The values in the table below are the mean nearest-neighbour distance, density, transverse speed of sound and Young's modulus of 14 crystals of space group I-4, calculated with PBEsol using the unnamed code. These calculations do not settle whether each of these crystals can be made, and some of them exist only on paper.

| crystal | mean nearest-neighbour distance (Å) | density (g/cm³) | transverse speed of sound (km/s) | Young's modulus (GPa) |
|---|---|---|---|---|
| Si5GeN8 | 1.75 | 3.91 | 5.923 | 347.50 |
| Sr2SiGeN4 | 1.98 | 5.08 | 3.601 | 168.46 |
| Hf2SiGeO8 | 1.79 | 8.12 | 3.522 | 265.09 |
| Zn4SiGeO8 | 1.78 | 4.98 | 2.868 | 111.27 |
| BaSrAgSbO6 | 2.13 | 6.59 | 2.368 | 100.30 |
| Ga2CuAgSe4 | 2.43 | 5.69 | 2.061 | 64.58 |
| BaCaW2O8 | 1.92 | 6.36 | 2.042 | 70.49 |
| TlCu2BSe4 | 2.24 | 6.64 | 2.041 | 73.60 |
| LiAl2AgSe4 | 2.44 | 4.29 | 2.040 | 47.78 |
| MgZnCd2Se4 | 2.51 | 5.02 | 1.879 | 47.92 |
| Tl2CuAgTe4 | 2.66 | 7.00 | 1.426 | 38.45 |
| CsSb4F13 | 2.06 | 4.70 | 1.304 | 21.01 |
| LiCuHgPbTe4 | 2.64 | 6.51 | 1.300 | 29.86 |
| NaGa2AgTe4 | 2.69 | 5.12 | 1.258 | 22.60 |

The transverse speed of sound and the Young's modulus broadly go together here, so that a higher transverse speed of sound usually comes with a higher Young's modulus. An example that does not follow the pattern is Ga2CuAgSe4, whose transverse speed of sound of 2.061 km/s exceeds the 2.041 km/s of TlCu2BSe4, while the Young's modulus of Ga2CuAgSe4 (64.58 GPa) is lower than that of TlCu2BSe4 (73.60 GPa). No crystal in the table has a Young's modulus above that of Si5GeN8, which is 347.50 GPa, or below that of CsSb4F13, which is 21.01 GPa.